For 11 films with (10-10) faces that contain sulfur, the table gives the band gap and ionisation energy as we calculate them with PBEsol, using VASP.

| crystal | crystal structure | film | band gap (eV) | ionisation energy (eV) |
|---|---|---|---|---|
| MgPb3S4(10-10) | R-3m | 3.5 Å | 0.2 | 4.3 |
| Cd3Hg3TeSe2S3(10-10) | P31m | 19.3 Å | 0.4 | 5.4 |
| Zn3TeS2(10-10) | – | 10 Å, Te at the surface | 0.8 | 4.4 |
| Al5InSeC3S2(10-10) | – | 10 Å, In at the surface | 0.9 | 4.6 |
| Cd3Se2S(10-10) | – | 11 Å, S at the surface | 1.2 | 5.8 |
| LiGaS2(10-10) | P-3m1 | 9.2 Å | 1.5 | 6.2 |
| Zn2SeS(10-10) | P6_3mc | 16.8 Å | 1.5 | 5.5 |
| CdS(10-10) | wurtzite | 7.2 Å | 1.6 | 5.9 |
| Zn2TeS(10-10) | – | 7 Å, S at the surface | 1.8 | 5.8 |
| GaInS3(10-10) | R32 | 3.7 Å | 1.9 | 6.3 |
| ZnS(10-10) | – | 10 Å, S at the surface | 2.3 | 6.0 |

In most cases, a higher ionisation energy goes with a larger band gap. LiGaS2(10-10) and Zn2TeS(10-10) go against this tendency. The ionisation energy of LiGaS2(10-10) is higher (6.2 eV against 5.8 eV), yet its band gap is smaller (1.5 eV against 1.8 eV).